Density of states near the Fermi level and layer spacing for a set of sheets that contain niobium

The table lists 15 sheets that contain niobium together with their density of states near the Fermi level and layer spacing, calculated with PBE+D3(BJ) in GPAW.

```
crystal,form,DOS within 0.2 eV of the Fermi level (states/eV per atom),layer spacing (Å)
NbBiCl,3 layers,0.6,7.52
NbTeSe,"turned 180°, Se over a hollow",1.0,6.36
NbTeS,4 layers,1.0,6.36
NbSO,"turned 180°, O over a hollow",1.2,5.48
Nb2NiS5,2 layers,0.2,5.98
Nb2CS2,3 layers,0.3,8.46
NbWO4,2 layers,0.3,4.96
TaNbPdS6,2 layers,0.2,5.73
NbWSe3S,2 layers,0.6,6.20
NbSn2Se2S4,2 layers,0.2,5.88
NbSbTe4,2 layers,0.5,7.26
TaNb2Se6,2 layers,0.5,6.13
NbSeO,2 layers,1.2,5.66
NbMo2Se3S3,2 layers,0.4,6.08
NbWTe4,4 layers,0.4,6.59
```

Within this table, the layer spacing and the density of states near the Fermi level show no clear relation. Although the layer spacing of TaNbPdS6 (5.73 Å) is close to that of NbSeO (5.66 Å), their density of states near the Fermi level differs markedly: 0.2 states/eV per atom against 1.2 states/eV per atom.